# Table of density, formation energy and volume per atom for crystals that contain aluminium

This table lists the density, formation energy and volume per atom of 11 crystals that contain aluminium. All values were calculated with SevenNet-0 in SevenNet.

```json
[
  {"crystal": "AlGa2BiO6", "structure": "Cm", "density (g/cm³)": 6.323, "formation energy (eV/atom)": -1.8965, "volume per atom (Å³)": 12.380},
  {"crystal": "Al3GaSbAs3", "structure": "Ima2", "density (g/cm³)": 4.120, "formation energy (eV/atom)": -0.3781, "volume per atom (Å³)": 25.049},
  {"crystal": "Al2InBN4", "structure": "P-42m", "density (g/cm³)": 4.650, "formation energy (eV/atom)": -0.6893, "volume per atom (Å³)": 10.518},
  {"crystal": "AlSbO4", "structure": "P3_121", "density (g/cm³)": 3.632, "formation energy (eV/atom)": -1.9317, "volume per atom (Å³)": 16.209},
  {"crystal": "YAl3N4", "structure": "P3m1", "density (g/cm³)": 3.772, "formation energy (eV/atom)": -1.2716, "volume per atom (Å³)": 12.431},
  {"crystal": "ZrHf2Ti3Al2Ni", "structure": "Pm", "density (g/cm³)": 7.160, "formation energy (eV/atom)": -0.3131, "volume per atom (Å³)": 18.153},
  {"crystal": "AlGaIn2P4", "structure": "P3m1", "density (g/cm³)": 3.982, "formation energy (eV/atom)": -0.3481, "volume per atom (Å³)": 23.471},
  {"crystal": "AlPO4", "structure": "P-42_1m", "density (g/cm³)": 4.123, "formation energy (eV/atom)": -2.1866, "volume per atom (Å³)": 8.185},
  {"crystal": "AlIn3As3N", "structure": "P3m1", "density (g/cm³)": 5.182, "formation energy (eV/atom)": -0.0689, "volume per atom (Å³)": 24.441},
  {"crystal": "AlGaBSb3", "structure": "P3m1", "density (g/cm³)": 5.185, "formation energy (eV/atom)": 0.1576, "volume per atom (Å³)": 25.234},
  {"crystal": "LaTa2AlO8", "structure": "C2", "density (g/cm³)": 6.627, "formation energy (eV/atom)": -2.9860, "volume per atom (Å³)": 13.693}
]
```

In most cases a larger volume per atom goes with a higher formation energy. AlSbO4 and Al2InBN4 break the pattern. AlSbO4 has the larger volume per atom, at 16.209 Å³ against 10.518 Å³. Its formation energy, −1.9317 eV/atom, is lower than the −0.6893 eV/atom of Al2InBN4.